Using the chgnet package at the CHGNet 0.3.0 level, we calculated the volume per atom and density of 6 crystals of the Cu3Au type. The values are listed below. Unlike the other columns, the mean atomic mass was not calculated. It is fixed by the formula of each crystal.

```
crystal,mean atomic mass (u),volume per atom (Å³),density (g/cm³)
LaPb3,190.13,30.9,10.217
ScIn3,97.35,23.9,6.761
Ni3Sn,73.70,13.0,9.441
Ni3Ge,62.18,11.4,9.088
Ni3Si,51.04,10.7,7.932
LiAl3,21.97,16.3,2.236
```

The volume per atom ranges from 10.7 Å³ for Ni3Si to 30.9 Å³ for LaPb3. Crystals with a higher mean atomic mass tend to have a larger volume per atom as well, although the trend is not perfect. The trend does not hold everywhere. Compare Ni3Ge and LiAl3, with a mean atomic mass of 62.18 u and 21.97 u respectively. Although Ni3Ge has the higher mean atomic mass, its volume per atom of 11.4 Å³ is smaller than the 16.3 Å³ found for LiAl3. The volume per atom increases steadily along the series Ni3Si 10.7 Å³, Ni3Ge 11.4 Å³, Ni3Sn 13.0 Å³, in which a single element is replaced by the next one down its group. Of the crystals in the table, 3 contain nickel. Their mean volume per atom is 11.7 Å³, whereas that of the rest is 23.7 Å³.